**Calculated elastic constant C12, volume per atom and Poisson's ratio for crystals of space group I-42d**

The table below lists elastic constant C12, volume per atom and Poisson's ratio for 12 crystals of space group I-42d. All values are calculated, using PBEsol in VASP.

```
crystal	C12 (GPa)	volume per atom (Å³)	Poisson's ratio
Hg2TeSe	41	31.70	0.3613
MgCdTe2	34	33.79	0.3531
GaAuTe2	47	29.49	0.3337
MgSnAs2	42	27.57	0.3161
CdSnSb2	35	34.28	0.3143
MgSiAs2	46	23.38	0.3112
CdSiSb2	40	29.86	0.2965
ZnGeN2	138	11.31	0.2711
ZnGeAs2	50	22.43	0.2557
ZnGeP2	59	19.71	0.2445
Ga2SbP	46	23.88	0.2439
BSi2As	68	16.16	0.2010
```

BSi2As has the lowest Poisson's ratio here, 0.2010. At the other end is Hg2TeSe, with 0.3613. There is a rough trend. A larger volume per atom mostly comes with a higher Poisson's ratio. Ga2SbP and ZnGeN2 go against this. Ga2SbP has the larger volume per atom of the two (23.88 Å³ against 11.31 Å³), but its Poisson's ratio is lower: 0.2439 against 0.2711. The series ZnGeN2 0.2711, ZnGeP2 0.2445, ZnGeAs2 0.2557 changes just one element, down a group. Here the Poisson's ratio neither rises nor falls steadily. The mean Poisson's ratio is 0.3494 for the 3 crystals that contain tellurium. For all others it is 0.2727.